Volume per atom, density and formation energy of crystals that contain titanium

Calculated volume per atom, density and formation energy are given for 11 crystals that contain titanium. The calculations were done with HSE06 in the unnamed plane-wave code. The mean atomic mass was not calculated here. It is given by the chemical formula alone.

```
crystal      structure  mean atomic mass (u)  volume per atom (Å³)  density (g/cm³)  formation energy (eV/atom)
Mg2ZrTi3O10         Cm                  27.7                11.803             3.90                     -3.1935
TiNb2GeC4         P3m1                  44.3                13.189             5.58                      0.0622
TiCo2Si2        I4/mmm                  44.4                12.363             5.96                     -0.4596
Sr2TiPtO6         I4/m                  51.4                11.955             7.14                     -2.4227
TiWSi4            F222                  57.3                13.607             7.00                     -0.4518
Ti4Ni3PtGe4      P-43m                  71.1                15.389             7.67                     -0.8192
Ti2Ta2CN          P3m1                  80.6                13.038            10.27                     -1.0025
TiSn         NiAs type                  83.3                21.997             6.29                     -0.1507
Ti2W              Cmcm                  93.2                16.433             9.42                      0.1596
Ti2W2SiGe         P4mm                  94.0                15.722             9.93                     -0.3713
Hf5TiTe6         P-62m                 142.2                22.854            10.33                     -0.8105
```

On the whole, the volume per atom is larger in crystals whose mean atomic mass is higher. The trend is not without exceptions. Sr2TiPtO6 is an exception. Its mean atomic mass is higher than that of TiNb2GeC4 (51.4 u against 44.3 u). Yet its volume per atom, 11.955 Å³, is smaller than that of TiNb2GeC4, 13.189 Å³. A further exception is given by Ti2Ta2CN and TiWSi4. The mean atomic mass of Ti2Ta2CN is higher, 80.6 u compared with 57.3 u. Its volume per atom, however, is smaller: 13.038 Å³ for Ti2Ta2CN, 13.607 Å³ for TiWSi4. The volume per atom ranges from 11.803 Å³ for Mg2ZrTi3O10 to 22.854 Å³ for Hf5TiTe6.

The calculations leave open whether all of these crystals can be made. Some are known only on paper.